Calculated maximum atomic spin moment and density of states near the Fermi level for point defects in crystals that contain manganese

This table contains calculated values of maximum atomic spin moment and density of states near the Fermi level for 8 point defects in crystals that contain manganese. The calculations used AM05 and were carried out in VASP 6.6.1. Structural relaxation was performed separately, with r2SCAN.

| crystal | crystal structure | defect | max. spin moment of an atom (μB) | DOS within 0.4 eV of the Fermi level (states/eV per atom) |
|---|---|---|---|---|
| MnNiSb | half-Heusler | Sb vacancy, cell of 23 atoms | 3.724 | 0.419 |
| Mn2ZnO6 | P-31m | Mn vacancy, cell of 26 atoms | 2.092 | 0.421 |
| MnAlGe | P4/nmm | Sb-doped, cell of 24 atoms | 2.295 | 0.559 |
| MnCo2Sn | Heusler | Bi-doped, cell of 32 atoms | 3.203 | 0.485 |
| MnCo2Si | Heusler | As-doped, cell of 32 atoms | 3.001 | 0.426 |
| MnPt5P | P4/mmm | N interstitial, cell of 29 atoms | 3.870 | 0.427 |
| MnFeNi3Pd3 | Pmmm | 16.7% Li | 3.706 | 0.732 |
| Mn3Al10 | P6_3/mmc | Re-doped, cell of 26 atoms | 1.195 | 0.521 |

In this set of crystals, density of states near the Fermi level shows no clear dependence on maximum atomic spin moment. The largest value of density of states near the Fermi level is found for MnFeNi3Pd3 with 16.7% Li, the smallest for the Sb vacancy in MnNiSb. The two values are 0.732 states/eV per atom and 0.419 states/eV per atom. A close match in maximum atomic spin moment between the Sb vacancy in MnNiSb and MnFeNi3Pd3 with 16.7% Li (3.724 μB, 3.706 μB) is accompanied by a clear difference in density of states near the Fermi level (0.419 states/eV per atom, 0.732 states/eV per atom).